Computed values of elastic constant C33, elastic constant C12 and formation energy for crystals of space group P4/mmm

MACE calculations with MACE-MPA-0 provided the elastic constant C33, elastic constant C12 and formation energy of the 10 crystals of space group P4/mmm in the table.

| crystal | C33 (GPa) | C12 (GPa) | formation energy (eV/atom) |
|---|---|---|---|
| NbCo2Rh | 316.2 | 207.6 | −0.2577 |
| Sr2NbPbO6 | 242.8 | 100.2 | −2.3743 |
| FeNiPd2 | 208.9 | 137.8 | −0.0674 |
| TaRuPb2O6 | 252.0 | 116.2 | −1.7601 |
| CuIr | 219.1 | 175.5 | 0.2628 |
| Sc2InCo | 98.1 | 38.8 | −0.4091 |
| FeCo2Pt3 | 295.7 | 110.8 | −0.1273 |
| Co2PdRuSi8 | 198.4 | 131.9 | −0.3716 |
| CsNb2BiO7 | 95.8 | 17.0 | −2.3171 |
| TiNbAsC | 416.3 | 208.9 | −0.2195 |

The elastic constant C33 ranges from 95.8 GPa for CsNb2BiO7 to 416.3 GPa for TiNbAsC. The table shows a tendency for the elastic constant C33 to rise with the elastic constant C12. Contrary to this tendency, the elastic constant C33 of FeNiPd2 (208.9 GPa) is lower than that of FeCo2Pt3 (295.7 GPa), even though the elastic constant C12 of FeNiPd2 (137.8 GPa) is higher than that of FeCo2Pt3 (110.8 GPa).